## On the elastic constant C44, Young's modulus and density of crystals that contain niobium

The following table holds calculated elastic constant C44, Young's modulus and density for 12 crystals that contain niobium. The calculations used PBE and were run in the unnamed plane-wave code. The column of mean atomic mass follows from the chemical formula and was not calculated.

| crystal | structure | C44 (GPa) | Young's modulus (GPa) | density (g/cm³) | mean atomic mass (u) |
|---|---|---|---|---|---|
| TaNb2N3 | P-6m2 | 220.9 | 542 | 10.34 | 68 |
| NbCr2WN2 | P4/nmm | 75.0 | 351 | 10.29 | 68 |
| ScNbInC | P6_3mc | 75.6 | 208 | 6.47 | 66 |
| Ba3ZrNb2O9 | P-3m1 | 97.1 | 222 | 6.43 | 56 |
| NbP | NiAs type | 80.7 | 171 | 6.34 | 62 |
| KLaNb2O6 | P4/mmm | 64.2 | 218 | 5.72 | 46 |
| NbSi2 | P6_222 | 133.1 | 334 | 5.60 | 50 |
| Sr2NbAlO6 | P4/mmm | 106.1 | 262 | 5.27 | 39 |
| Li2NbSbO6 | R-3 | 112.8 | 238 | 4.99 | 32 |
| NaNbO3 | R3c | 31.6 | 109 | 4.40 | 33 |
| CaMgNb2P4 | P4/mmm | 47.5 | 154 | 4.31 | 47 |
| LiNbO3 | R-3 | 16.0 | 89 | 4.28 | 30 |

- Crystals with a higher elastic constant C44 tend to have a higher Young's modulus as well, though not without exception.
- Ba3ZrNb2O9 and NbCr2WN2 go against this tendency: Ba3ZrNb2O9 has the higher elastic constant C44 of the two (97.1 GPa against 75.0 GPa), yet its Young's modulus, 222 GPa, is lower than that of NbCr2WN2, 351 GPa.
- NbP and KLaNb2O6 form a second exception: NbP has the higher elastic constant C44 (80.7 GPa against 64.2 GPa), yet its Young's modulus is lower (171 GPa against 218 GPa).
- Of the crystals in the table, TaNb2N3 has the highest elastic constant C44, 220.9 GPa, and LiNbO3 the lowest elastic constant C44, 16.0 GPa.

Some of these crystals exist only on paper, and calculations of this kind do not reveal which of them can be made.